# Table of electron affinity and surface energy for films that contain oxygen

Listed below are 8 films that contain oxygen. For each, the electron affinity and surface energy were obtained by calculation with PBEsol in ABINIT.

<table>
<tr><th>crystal</th><th>crystal structure</th><th>film</th><th>electron affinity (eV)</th><th>surface energy (J/m²)</th></tr>
<tr><td>ZrHfO4(110)</td><td>I4_1/a</td><td>5.4 Å</td><td>2.43</td><td>1.8</td></tr>
<tr><td>AlPO4(100)</td><td>I-4</td><td>5.1 Å</td><td>3.10</td><td>0.6</td></tr>
<tr><td>HfO2(001)</td><td>P2_1/c</td><td>10.3 Å</td><td>3.37</td><td>1.7</td></tr>
<tr><td>Al2O3(11-20)</td><td>R-3</td><td>7.2 Å</td><td>3.72</td><td>1.9</td></tr>
<tr><td>HfTiO4(100)</td><td>C2</td><td>7.3 Å</td><td>4.56</td><td>1.0</td></tr>
<tr><td>SiO2(0001)</td><td>P3_221</td><td>16.3 Å</td><td>4.58</td><td>2.4</td></tr>
<tr><td>InGaZnO4(11-20)</td><td>R3m</td><td>6.6 Å</td><td>4.80</td><td>1.1</td></tr>
<tr><td>LuVO4(110)</td><td>I4_1/amd</td><td>7.4 Å</td><td>4.99</td><td>0.9</td></tr>
</table>

Within this table, the surface energy and the electron affinity show no clear relation. The 3 crystals that contain hafnium have a mean electron affinity of 3.45 eV. For the remaining crystals the mean is 4.24 eV. The electron affinity ranges from 2.43 eV for ZrHfO4(110) to 4.99 eV for LuVO4(110).